The table below lists the mean nearest-neighbour distance and maximum zone-centre phonon frequency without LO shift of 14 crystals of space group P4/mmm, calculated with MACE-MPA-0 in MACE 0.3.16.

| crystal | mean nearest-neighbour distance (Å) | max. phonon at Γ, no LO shift (cm⁻¹) |
|---|---|---|
| NaCa2Nb3O10 | 2.09 | 917.55 |
| Sr3HfTi2O9 | 2.14 | 803.89 |
| Ca2RuPbO6 | 2.16 | 767.45 |
| ScAlGa2O6 | 2.05 | 755.38 |
| Nd2HgSnO6 | 2.21 | 739.48 |
| ScTaSn2O6 | 2.15 | 725.59 |
| Ba2ScNbO6 | 2.20 | 716.70 |
| Ca2TiTaO6 | 2.11 | 624.80 |
| WSnO4 | 2.18 | 621.25 |
| Al4NiCu2Pt | 2.56 | 332.53 |
| La2TiAlSe6 | 2.65 | 314.74 |
| ZrZn2Al | 2.87 | 284.33 |
| FeNi4Ir2Ge | 2.54 | 239.67 |
| AgAu | 2.93 | 138.02 |

NaCa2Nb3O10 has the highest maximum zone-centre phonon frequency without LO shift in the table, at 917.55 cm⁻¹, whereas the lowest maximum zone-centre phonon frequency without LO shift belongs to AgAu, at 138.02 cm⁻¹. If the crystals are compared in pairs, the one with the higher maximum zone-centre phonon frequency without LO shift usually has the smaller mean nearest-neighbour distance. Compare Ca2RuPbO6 with Ca2TiTaO6: Ca2RuPbO6 has the higher maximum zone-centre phonon frequency without LO shift (767.45 cm⁻¹ against 624.80 cm⁻¹) but the larger mean nearest-neighbour distance (2.16 Å against 2.11 Å). The 9 crystals that contain oxygen have a mean maximum zone-centre phonon frequency without LO shift of 741.34 cm⁻¹, compared with 261.86 cm⁻¹ for the others.